The table below lists the density and lattice parameter a of 6 crystals of space group Pmn2_1 that contain antimony, which we calculate with PBE in GPAW.

```
crystal     density (g/cm³)  a (Å)
InNi2Sb                 8.6   3.78
Ga6BiSbAs4              5.5   4.21
InCu2Sb                 8.0   4.26
AlGaInSb3               5.0   4.49
GaInSb2                 5.4   4.52
In2SbAs                 5.4   4.53
```

The density is highest for InNi2Sb, at 8.6 g/cm³, and lowest for AlGaInSb3, at 5.0 g/cm³. On the whole, the lattice parameter a falls as the density rises, with some exceptions.

Compared with AlGaInSb3, In2SbAs has a higher density, 5.4 g/cm³ against 5.0 g/cm³, but a lattice parameter a that is larger, 4.53 Å against 4.49 Å. The 3 crystals that contain gallium have a mean density of 5.3 g/cm³, the others a mean of 7.3 g/cm³.